## Data memo: density of states near the Fermi level and maximum atomic spin moment of films that contain germanium

The table lists the density of states near the Fermi level and maximum atomic spin moment of 8 films that contain germanium, calculated with PBEsol in Quantum ESPRESSO.

| crystal | crystal structure | film | DOS within 0.2 eV of the Fermi level (states/eV per atom) | max. spin moment of an atom (μB) |
|---|---|---|---|---|
| CrAl2FeGe2(001) | P-4m2 | 23.0 Å | 0.534 | 1.81 |
| Co4SiGe(010) | P2_1/m | 5.6 Å | 1.196 | 1.76 |
| MnPdGe(10-10) | – | 10 Å, Pd at the surface | 0.454 | 3.55 |
| MgMnGe(100) | P4/nmm | 9.6 Å | 0.718 | 2.73 |
| VGeO4(100) | Cmmm | 12.7 Å | 0.259 | 0.72 |
| TiTaSiGe(11-20) | – | 7 Å, Ge at the surface | 0.806 | 0.16 |
| Fe2SiGe(001) | P2_1 | 4.5 Å | 0.724 | 2.01 |
| Mn2CoIrGe2(11-20) | P-6m2 | 8.3 Å | 0.746 | 3.01 |

No clear relation between the density of states near the Fermi level and the maximum atomic spin moment is apparent in these data. The 3 crystals that contain manganese have a mean maximum atomic spin moment of 3.10 μB. The others average 1.29 μB. The maximum atomic spin moment ranges from 0.16 μB for TiTaSiGe(11-20) to 3.55 μB for MnPdGe(10-10).